The table below lists the work function, net spin moment per atom and density of states near the Fermi level of 10 films with (010) faces that contain nickel, which we calculate with PBE in the unnamed code.

```
crystal	crystal structure	film	work function (eV)	net moment per atom (μB)	DOS within 0.2 eV of the Fermi level (states/eV per atom)
CoNi2Pd(010)	C2/m	3.9 Å	4.497	0.964	1.5
Co5NiRu(010)	Cm	5.1 Å	4.447	1.395	1.4
Fe3CoNiPt(010)	Amm2	3.7 Å	4.733	1.984	1.2
Fe3Ni2(010)	Fmmm	3.8 Å	4.685	2.003	1.1
FeNi(010)	Cmmm	5.4 Å	4.669	1.793	1.1
Ni2AgAu(010)	C2/m	4.2 Å	4.658	0.335	1.0
Fe2NiPt(010)	C2/m	6.7 Å	4.437	1.757	1.0
Fe2CoNi(010)	Cm	7.5 Å	4.164	1.959	1.0
TiNi4Si2Ge(010)	–	12 Å, Ti at the surface	4.108	0.049	0.7
NaLaNi2O4(010)	Amm2	3.6 Å	2.572	0.053	0.3
```

The table places Fe3CoNiPt(010) at one end of the work function range, with 4.733 eV, and NaLaNi2O4(010) at the other, with 2.572 eV. Crystals with a larger net spin moment per atom mostly have a larger work function as well. The tendency does not hold for Fe2CoNi(010) and Ni2AgAu(010). With 1.959 μB against 0.335 μB, Fe2CoNi(010) has the larger net spin moment per atom, yet its work function (4.164 eV) is smaller than that of Ni2AgAu(010) (4.658 eV).